**Density of states near the Fermi level and maximum shift of a host atom across a set of point defects in crystals that contain aluminium**

Here we look at 11 point defects in crystals that contain aluminium. For each one, the table gives the density of states near the Fermi level and maximum shift of a host atom, calculated with r2SCAN using VASP.

| crystal | crystal structure | defect | DOS within 0.4 eV of the Fermi level (states/eV per atom) | max. shift of a host atom (Å) |
|---|---|---|---|---|
| TaNb2Al12Mo | Pmmm | Mo-on-Nb antisite, cell of 32 atoms | 0.31 | 0.02 |
| NaAlSi | P4/nmm | Si-on-Al antisite, cell of 24 atoms | 0.12 | 0.06 |
| NbAlWC | P-6m2 | Al vacancy (next to 6 Al and 6 Nb), cell of 31 atoms | 0.44 | 0.08 |
| HfAl2 | P6_3/mmc | Al-on-Hf antisite, cell of 36 atoms | 0.36 | 0.09 |
| Al2Rh | P4/mmm | Al vacancy, cell of 23 atoms | 0.32 | 0.12 |
| Al3CuAg | P3m1 | Al vacancy (12-fold site), cell of 29 atoms | 0.26 | 0.12 |
| AlRh3 | P6_3/mmc | Al-on-Rh antisite, cell of 24 atoms | 0.84 | 0.14 |
| TiAl4Cu | Cmmm | Al vacancy (site 3 of 5), cell of 23 atoms | 0.38 | 0.21 |
| MgAl2 | Cmmm | B interstitial, cell of 37 atoms | 0.36 | 0.24 |
| Al4CuRu | R-3m | Al vacancy (10-fold site), cell of 23 atoms | 0.42 | 0.24 |
| LiAl2Pt | Heusler | Al vacancy, cell of 31 atoms | 0.27 | 0.57 |

If we compare the maximum shift of a host atom with the density of states near the Fermi level, no clear pattern appears. Knowing one of them here does not tell us much about the other. Among these crystals, the maximum shift of a host atom is largest for the Al vacancy in LiAl2Pt, where it reaches 0.57 Å. It is smallest for the Mo-on-Nb antisite in TaNb2Al12Mo, at 0.02 Å.